**Effective electron mass and minimum direct gap for a set of crystals that contain selenium**

Listed are 8 crystals that contain selenium together with their effective electron mass and minimum direct gap. The values were calculated in the unnamed code with r2SCAN. The calculations start from structures that had already been relaxed at the PBE level. The mean atomic mass in the table is not a result of the calculations but follows directly from the chemical formula.

| crystal | structure | electron mass (mₑ) | minimum direct gap (eV) | mean atomic mass (u) |
|---|---|---|---|---|
| HfSe2O6 | P2_1/c | 0.97 | 4.69 | 48.0 |
| HfSeO5 | Pnma | 0.65 | 3.33 | 48.2 |
| BaZnSeO | Pm | 0.43 | 1.35 | 74.4 |
| KSbSe2 | P2/c | 0.40 | 1.51 | 79.7 |
| In8TeSeS6 | Cm | 0.45 | 1.80 | 82.3 |
| Sc2Ge3Te3Se3 | C2/m | 0.64 | 0.66 | 84.3 |
| GeSnTeSe | R3m | 0.23 | 0.53 | 99.5 |
| Bi2Sb2Te5Se | Cm | 0.15 | 0.64 | 137.8 |

With 4.69 eV, HfSe2O6 shows the largest minimum direct gap of the set, while GeSnTeSe, with 0.53 eV, shows the smallest. For most pairs of crystals in the table, the one with the higher mean atomic mass has the smaller minimum direct gap. The tendency does not hold for In8TeSeS6 and BaZnSeO. With a mean atomic mass of 82.3 u, In8TeSeS6 exceeds BaZnSeO (74.4 u) in this respect, but its minimum direct gap of 1.80 eV is larger than that of BaZnSeO, which is 1.35 eV. Of the crystals listed, 3 contain oxygen. Their minimum direct gap averages 3.12 eV, while the remaining crystals average 1.03 eV.

These results do not indicate whether every crystal listed can be prepared. Some of them have not been made and exist only in calculations.